### Table: maximum gap near the Fermi level and maximum atomic spin moment of point defects in crystals that contain tin

This entry records the maximum gap near the Fermi level and maximum atomic spin moment of 12 point defects in crystals that contain tin. The values came from PBEsol calculations run in SIESTA. Before these runs, the structures had been relaxed using r2SCAN.

\begin{tabular}{lrrrr}
\hline
crystal & crystal structure & defect & max. gap near the Fermi level (eV) & max. spin moment of an atom (μB) \\
\hline
Sr2HfSnO6 & I4/m & In-doped, cell of 40 atoms & 3.88 & 0.09 \\
Cd2SnO4 & Pbam & Al-doped, cell of 28 atoms & 0.61 & 0.17 \\
MgSnO3 & R-3 & 25\% Al & 3.01 & 0.17 \\
Cs2SnSe3 & C2/m & 8.33\% Sr & 1.22 & 0.19 \\
Si3Sn3N8 & Pm & B-doped, cell of 28 atoms & 1.48 & 0.25 \\
Ge2SnO6 & C2 & Ag-doped, cell of 36 atoms & 1.42 & 0.31 \\
MgSnP2 & I-42d & Sn vacancy, cell of 31 atoms & 0.81 & 0.39 \\
HfSiSn2O8 & Immm & Sn vacancy, cell of 23 atoms & 1.39 & 0.54 \\
Nb2FePtSn2 & I-42d & Tl-doped, cell of 24 atoms & 0.37 & 0.55 \\
SnS & Pnma & Ni-doped, cell of 32 atoms & 0.47 & 1.10 \\
Ca2SnO4 & Pbam & C-doped, cell of 56 atoms & 0.98 & 1.26 \\
Cu2ZnSnS4 & I-4 & Mo-doped, cell of 40 atoms & 0.21 & 1.46 \\
\hline
\end{tabular}

A larger maximum gap near the Fermi level tended to go with a smaller maximum atomic spin moment in this table. One case ran the other way: the Sn vacancy in HfSiSn2O8, with the larger maximum gap near the Fermi level (1.39 eV against 0.61 eV for Al-doped Cd2SnO4), had a maximum atomic spin moment of 0.54 μB, larger than the 0.17 μB of Al-doped Cd2SnO4. Averaged over the 6 crystals that contain oxygen, the maximum gap near the Fermi level was 1.88 eV, against 0.76 eV for the rest.